I ran 18 crystals of space group I-4m2 through the unnamed code at the PBEsol level. The table gives their density and mean nearest-neighbour distance. The mean atomic mass is not a result of the runs. It comes from the formula.

```
crystal     mean atomic mass (u)  density (g/cm³)  mean nearest-neighbour distance (Å)
ZnCd4TeS4                  77.09            5.085                                 2.51
Hf2TiNbN4                  69.22           10.726                                 2.18
TaGaO4                     52.44            7.149                                 1.97
Cs2TeSeO8                  50.03            3.990                                 1.97
GeBi2Te4                  143.00            7.332                                 3.00
NbGa2Ru                    83.36            9.301                                 2.74
GaIn2As2N                  77.20            5.939                                 2.34
GeSb2S4                    63.48            4.700                                 2.68
InAu2Pd                   153.79           14.983                                 2.89
Al2CuAsSe2                 58.40            4.449                                 2.41
InCuAg2                    98.53            9.964                                 2.84
Cd5TeS4                    81.79            5.143                                 2.56
Al3Ga2Sb5                  82.92            4.759                                 2.66
K5BaSrSb3                  78.57            3.119                                 3.54
RbKCuBr4                   72.53            3.299                                 2.67
Y2CuPSe2                   71.71            4.370                                 2.57
InSb                      118.29            7.356                                 3.01
Al2InAs3                   65.59            4.450                                 2.49
```

If you sort by mean nearest-neighbour distance, the mean atomic mass mostly rises along with it. A larger mean nearest-neighbour distance tends to mean a higher mean atomic mass. Compare GeSb2S4 with GaIn2As2N. GeSb2S4 has a larger mean nearest-neighbour distance (2.68 Å against 2.34 Å). Its mean atomic mass, though, is lower: 63.48 u against 77.20 u. The mean nearest-neighbour distance is almost equal for InAu2Pd (2.89 Å) and InCuAg2 (2.84 Å). The mean atomic mass is not. It is 153.79 u for InAu2Pd and 98.53 u for InCuAg2.